For 17 crystals of two elements, the densities of states near the Fermi level have been calculated with LDA, using SIESTA 5.4.2. The results are collected in the table below. Structural relaxation had been carried out in advance with PBEsol, and the resulting geometries were used as given. It should be stated that the mean atomic mass follows from the formula alone and is not a calculated quantity.

| crystal | mean atomic mass (u) | DOS within 0.2 eV of the Fermi level (states/eV per atom) |
|---|---|---|
| MoSi2 (I4/mmm) | 50.71 | 0.086 |
| CsC8 (P6/mmm) | 25.44 | 0.215 |
| In3Pt2 (P-3m1) | 146.92 | 0.234 |
| CrO2 (P4_2/mnm) | 28.00 | 0.256 |
| InAu3 (Fm-3m) | 176.43 | 0.282 |
| W7Mo (P-4m2) | 172.85 | 0.336 |
| Nb2N3 (P-3m1) | 45.57 | 0.361 |
| Al7Ag (Pmmm) | 37.09 | 0.407 |
| Pt2Si3 (P-3m1) | 94.88 | 0.429 |
| Al4Co3 (C2/m) | 40.68 | 0.574 |
| WMo2 (I4/mmm) | 125.25 | 0.576 |
| ReGe (P2_13) | 129.42 | 0.710 |
| Ni2Cu3 (C2/m) | 61.60 | 0.806 |
| PtRu7 (Fmm2) | 112.82 | 0.859 |
| V3Si (Pm-3n) | 45.23 | 1.488 |
| TaCo2 (cubic Laves) | 99.61 | 1.491 |
| V3Ga (Pm-3n) | 55.64 | 1.837 |

For these crystals, mean atomic mass and density of states near the Fermi level appear to vary independently of each other. The density of states near the Fermi level ranges from 0.086 states/eV per atom for MoSi2 to 1.837 states/eV per atom for V3Ga. Although the mean atomic mass of Nb2N3 (45.57 u) is close to that of V3Si (45.23 u), their densities of states near the Fermi level differ markedly, at 0.361 states/eV per atom and 1.488 states/eV per atom.